**Volume per atom and density for crystals that contain titanium**

We calculated the volume per atom and density for 14 crystals that contain titanium with MACE-MPA-0 in MACE, and the results are listed below.

```
crystal,volume per atom (Å³),density (g/cm³)
TiNbRu2 (P4/mmm),15.3,9.3
TiVWGe6 (P2),15.3,8.6
Ti2Pb3O7 (I4/mmm),13.7,8.4
Ti2CoPtSi2 (P2_1/m),14.1,8.0
TiNi2WSi4 (P2/m),13.2,7.3
MgTiPd2 (P4/mmm),16.3,7.3
Ti2Nb3N5 (P-6m2),10.5,7.0
HfTi2O6 (P-3m1),9.9,6.9
La2YTi3O9 (P-3m1),12.2,5.9
ZrTiSn2O6 (P4/mmm),13.6,5.8
Ti8BiO7 (Cmmm),12.7,5.7
TiNbO4 (R-3m),10.2,5.6
TiNiO3 (R-3),10.4,4.9
Mg3Ti2O7 (Cmc2_1),10.5,3.7
```

As a general tendency, the density is higher where the volume per atom is larger. Here is one case that does not fit: the volume per atom is 10.5 Å³ for Mg3Ti2O7 and 9.9 Å³ for HfTi2O6, while the density is 3.7 g/cm³ for Mg3Ti2O7 and 6.9 g/cm³ for HfTi2O6, so Mg3Ti2O7 has the lower density of the two. In g/cm³, the density is 1.6605 times the mean atomic mass in u divided by the volume per atom in Å³. The largest volume per atom belongs to MgTiPd2 (16.3 Å³), and the smallest to HfTi2O6 (9.9 Å³).